# Table of Young's modulus and Poisson's ratio for crystals that contain oxygen

The table lists the Young's modulus and Poisson's ratio of 8 crystals that contain oxygen, calculated with SevenNet-l3i5 in SevenNet.

| crystal | structure | Young's modulus (GPa) | Poisson's ratio |
|---|---|---|---|
| SnO2 | Fd-3m | 119 | 0.26 |
| SrPbS2O6 | Pm | 54 | 0.29 |
| Al2RuBiO6 | R3 | 191 | 0.31 |
| In2SiGeO7 | Cm | 134 | 0.33 |
| La3Al2RuO9 | P4/mmm | 178 | 0.34 |
| Zn2GaIn3O8 | Cm | 135 | 0.34 |
| Y2VGaO7 | Cm | 99 | 0.35 |
| ZnCdO2 | P3m1 | 72 | 0.39 |

ZnCdO2 has the highest Poisson's ratio in the table (0.39), SnO2 the lowest Poisson's ratio (0.26). The Poisson's ratio shows no clear dependence on the Young's modulus in these data.